## Calculated elastic constant C12 and density of elemental crystals

The following table summarises the elastic constant C12 and density obtained so far for 10 elemental crystals. Every value comes from a calculation with GFN1-xTB, run in tblite.

\begin{tabular}{lrr}
\hline
crystal & C12 (GPa) & density (g/cm³) \\
\hline
C (R-3m) & 336.6 & 2.3 \\
Ti (hcp) & 118.9 & 4.3 \\
Sn (diamond) & 51.0 & 5.7 \\
Ag (bcc) & 115.1 & 9.4 \\
Ag (fcc) & 103.4 & 9.5 \\
Pd (P6\_3/mmc) & 172.2 & 11.1 \\
Pd (hcp) & 163.4 & 11.1 \\
Rh (hcp) & 118.5 & 11.9 \\
Rh (fcc) & 140.9 & 12.0 \\
W (bcc) & 212.6 & 17.9 \\
\hline
\end{tabular}

No consistent trend links the elastic constant C12 to the density across these crystals. Of all the entries, C shows the highest elastic constant C12, namely 336.6 GPa, and Sn the lowest, namely 51.0 GPa.